### Values of extinction coefficient at 193 nm and median optical transition energy for crystals that contain oxygen

For 17 crystals that contain oxygen, the table gives the extinction coefficient at 193 nm and median optical transition energy as calculated with r2SCAN (shifted to the G0W0@r2SCAN gap) in VASP.

```
crystal           structure  extinction coefficient at 193 nm  median optical transition energy (eV)
Mn3MoO6                 R-3                              0.89                                   1.50
PbZrO3     cubic perovskite                              1.66                                   6.62
HfPbO3     cubic perovskite                              1.54                                   6.98
Mn3WO6                  R-3                              1.04                                   7.00
PbTiO3     cubic perovskite                              1.47                                   7.11
ZrTiPb2O6            P4/mmm                              1.84                                   7.17
SnPbO3     cubic perovskite                              1.34                                   7.56
Ca2ZrTiO6            P4/mmm                              1.05                                   8.97
SrBi2O6               P-31m                              0.53                                   9.00
Sr2ZrTiO6            P4/mmm                              0.82                                   9.37
Li3BiO4               I-43m                              0.51                                   9.59
Ba2HfTiO6            P4/mmm                              0.58                                   9.66
CaWO4                I4_1/a                              0.01                                  10.91
Li3NbO4               I-43m                              0.03                                  11.08
LaScAl2O6             P-3m1                              0.21                                  11.33
Li3TaO4               I-43m                              0.00                                  12.07
Li8GeSnO8              Amm2                              0.17                                  12.69
```

Crystals with a higher median optical transition energy tend to have a lower extinction coefficient at 193 nm. The tendency does not hold for ZrTiPb2O6 and Mn3MoO6: the median optical transition energy of ZrTiPb2O6 is higher (7.17 eV against 1.50 eV), but its extinction coefficient at 193 nm, 1.84, is higher than that of Mn3MoO6, 0.89. In the table, the highest extinction coefficient at 193 nm belongs to ZrTiPb2O6 (1.84) and the lowest extinction coefficient at 193 nm to Li3TaO4 (0.00).